# Summary of maximum atomic spin moment and maximum gap near the Fermi level across point defects in crystals that contain oxygen

The table below gives the maximum atomic spin moment and maximum gap near the Fermi level of 8 point defects in crystals that contain oxygen, all calculated with r2SCAN in GPAW 26.7.0.

```
crystal,crystal structure,defect,max. spin moment of an atom (μB),max. gap near the Fermi level (eV)
CaWO4,I4_1/a,"Nb-doped, cell of 24 atoms",0.1,4.14
GeO2,P4_12_12,"Ag-doped, cell of 24 atoms",0.1,1.81
Si3GeO8,Cmmm,"Bi-doped, cell of 24 atoms",0.2,2.75
K2MoO4,spinel,25% V,0.2,3.99
ScAlO3,R3c,"Sn-doped, cell of 40 atoms",0.2,3.61
Na3BiO4,P2/c,"Na vacancy (site 3 of 3), cell of 31 atoms",0.3,0.75
SiO2,P4_2/mnm,"P-doped, cell of 24 atoms",0.4,1.65
Ge3SnO8,P2,"Ge vacancy (site 1 of 3), cell of 23 atoms",0.5,1.48
```

The maximum gap near the Fermi level is largest for Nb-doped CaWO4, at 4.14 eV, and smallest for the Na vacancy in Na3BiO4, at 0.75 eV. On the whole, crystals with a larger maximum gap near the Fermi level have a smaller maximum atomic spin moment, though not without exceptions. There are exceptions, such as K2MoO4 with 25% V compared with Ag-doped GeO2. The maximum gap near the Fermi level is larger for K2MoO4 with 25% V, at 3.99 eV rather than 1.81 eV, and yet the maximum atomic spin moment is larger, at 0.2 μB rather than 0.1 μB.